**Minimum direct gap, electron affinity and ionisation energy across a set of films with (010) faces**

We start from 11 films with (010) faces. For each of them the table gives the minimum direct gap, electron affinity and ionisation energy, calculated at the PBE level with SIESTA. Keep in mind that the geometries come from an LDA relaxation carried out beforehand.

| crystal | crystal structure | film | minimum direct gap (eV) | electron affinity (eV) | ionisation energy (eV) |
|---|---|---|---|---|---|
| ZrHfO4(010) | Pmmn | 3.5 Å | 3.7 | 2.2 | 5.866 |
| ZrO2(010) | P2_1/c | 5.2 Å | 2.5 | 1.0 | 3.508 |
| Zn2CdHg2Te5(010) | Cm | 4.4 Å | 2.2 | 2.8 | 5.072 |
| Ga3AlAs4(010) | Cm | 7.9 Å | 1.8 | 3.7 | 5.206 |
| SnSiO4(010) | Cmmm | 12.7 Å | 1.7 | 5.5 | 7.210 |
| Al4InSbAs4(010) | Imm2 | 4.1 Å | 1.6 | 3.5 | 4.987 |
| Sr3Ca2O5(010) | C2/m | 5.2 Å | 1.4 | 0.9 | 2.262 |
| Sc2AlIn3N6(010) | C2/m | 14.3 Å | 0.7 | 3.1 | 3.717 |
| BaSrCuO3(010) | Imm2 | 8.0 Å | 0.7 | 2.2 | 2.922 |
| Pt2TeSeS2(010) | Cm | 3.8 Å | 0.6 | 4.3 | 4.793 |
| SiGeSnN4(010) | P2_1/m | 7.8 Å | 0.2 | 5.2 | 5.436 |

The ionisation energy ranges from 2.262 eV for Sr3Ca2O5(010) to 7.210 eV for SnSiO4(010). In most cases, the crystal with the larger electron affinity also has the higher ionisation energy. Pt2TeSeS2(010) and ZrHfO4(010) go against this. The electron affinity is larger for Pt2TeSeS2(010) (4.3 eV) than for ZrHfO4(010) (2.2 eV), whereas the ionisation energy of Pt2TeSeS2(010), 4.793 eV, is lower than that of ZrHfO4(010), 5.866 eV.